# Crystals that contain carbon: bulk modulus, Young's modulus, mean nearest-neighbour distance and density

For 20 crystals that contain carbon, bulk modulus, Young's modulus, mean nearest-neighbour distance and density were calculated with MACE-MPA-0, using MACE. The results are collected below.

```
crystal             bulk modulus (GPa)  Young's modulus (GPa)  mean nearest-neighbour distance (Å)  density (g/cm³)
Ti4Al2PC (P-3m1)                133.89                 183.82                                2.388            3.990
Zr3HfSi2C2 (Pm)                 152.49                 212.05                                2.324            7.586
NbAlWC (P6_3mc)                 183.90                 247.45                                2.295            9.489
TiTaSiC (R3m)                   165.53                 161.72                                2.282            8.251
Ta3Nb3B4C2 (P-3m1)              308.76                 469.79                                2.276           10.322
Ta3C2N (R32)                    313.14                 266.23                                2.252           14.069
ZrNb5C6 (C2/m)                  319.94                 451.09                                2.248            7.444
Ta2Nb5C7 (C2/m)                 346.87                 480.13                                2.229            9.505
Ta2NbC3 (Cmcm)                  368.16                 520.93                                2.226           12.052
Hf3VCN3 (I4mm)                  261.94                 390.33                                2.222           11.766
Ta2C (P-31m)                    295.62                 311.98                                2.186           14.912
Ta8C5 (R-3m)                    274.88                 279.38                                2.182           14.819
Ti2Nb2C3N (I4/mmm)              294.01                 458.57                                2.181            6.467
NbV2B2C (P-3m1)                 282.01                 389.36                                2.160            6.072
Ti3NbCN3 (Cm)                   264.66                 406.97                                2.108            6.064
HfTaAl4C5 (R3m)                 219.16                 298.57                                2.058            6.842
Ni2BC (Pmma)                    262.07                 139.12                                1.838            7.462
Ge2B12C (Cm)                    130.22                 177.22                                1.699            3.386
SiCO4 (C222_1)                   53.65                 133.97                                1.432            2.712
SiCO4 (P2_1)                     58.08                 102.94                                1.424            2.594
```

Most crystals with a higher bulk modulus also have a higher Young's modulus, with some exceptions. The trend does not always hold. Ta3C2N has a higher bulk modulus than Ti3NbCN3 (313.14 GPa against 264.66 GPa), yet its Young's modulus is lower: 266.23 GPa compared with 406.97 GPa. Ta2NbC3 has the highest bulk modulus in the table (368.16 GPa), and SiCO4 (C222_1) has the lowest bulk modulus (53.65 GPa).